**Computed density and volume per atom for crystals of space group R3m**

For 10 crystals of space group R3m, the density and volume per atom were calculated with PBE+D3(BJ) using GPAW 26.7.0 and are given below. The column of mean atomic mass is derived from the formula alone.

| crystal | mean atomic mass (u) | density (g/cm³) | volume per atom (Å³) |
|---|---|---|---|
| Cd2AsI | 107 | 5.40 | 32.8 |
| SbAsTe2Se | 106 | 6.45 | 27.3 |
| In2TeS | 97 | 5.34 | 30.3 |
| GaSbTe2S | 96 | 6.12 | 26.0 |
| Cd2AsBr | 95 | 5.14 | 30.7 |
| CdHgPCl | 95 | 5.62 | 28.0 |
| Cd2AsCl | 84 | 4.80 | 29.0 |
| SiPbP2 | 74 | 4.85 | 25.4 |
| CaMgPBr | 44 | 3.06 | 23.8 |
| TaNbMo2O11 | 43 | 4.56 | 15.6 |

In most cases, the volume per atom is larger where the mean atomic mass is higher. The trend does not hold for SbAsTe2Se and Cd2AsBr. Although the mean atomic mass of SbAsTe2Se is higher (106 u versus 95 u), its volume per atom, 27.3 Å³, is smaller than that of Cd2AsBr, 30.7 Å³. The largest volume per atom belongs to Cd2AsI (32.8 Å³), the smallest to TaNbMo2O11 (15.6 Å³). The mean volume per atom is 30.1 Å³ among the 4 crystals that contain cadmium and 24.7 Å³ among the others.